## Films that contain tantalum compared by density of states near the Fermi level and surface energy

This section collects density of states near the Fermi level and surface energy for 14 films that contain tantalum. The values are results of PBEsol calculations carried out with the unnamed plane-wave code.

```
crystal,crystal structure,film,DOS within 0.2 eV of the Fermi level (states/eV per atom),surface energy (J/m²)
ZrTa2C3(100),P2_1/m,16.6 Å,0.3,3.47
TaNbN2(11-20),P-6m2,8.9 Å,0.4,2.87
TaMoN(110),P4/nmm,10.8 Å,0.4,2.58
TiTaAl2Ru4(11-20),R-3m,10.7 Å,0.4,2.74
Ta2CS(11-20),R-3m,11.3 Å,0.5,2.33
Ta2NbSi2Ge4(001),C222,20.0 Å,0.6,2.05
TaVC2(10-10),R-3m,3.5 Å,0.6,3.06
TaNbC(11-20),P3m1,7.8 Å,0.6,3.53
Ta6Al7(10-11),R-3m,8.7 Å,0.6,2.19
TiTaC(110),Imma,8.7 Å,0.6,2.35
Zr2TaGe2(100),P4/mbm,10.4 Å,0.8,2.55
TaWMo2(110),Heusler,4.5 Å,0.9,3.14
TaW(010),P2/m,6.8 Å,0.9,3.18
Ta8Au(001),I4/mmm,5.1 Å,1.3,2.96
```

The highest surface energy in the table belongs to TaNbC(11-20), at 3.53 J/m², and the lowest to Ta2NbSi2Ge4(001), at 2.05 J/m². The density of states near the Fermi level does not follow the surface energy in any evident way for this set of crystals.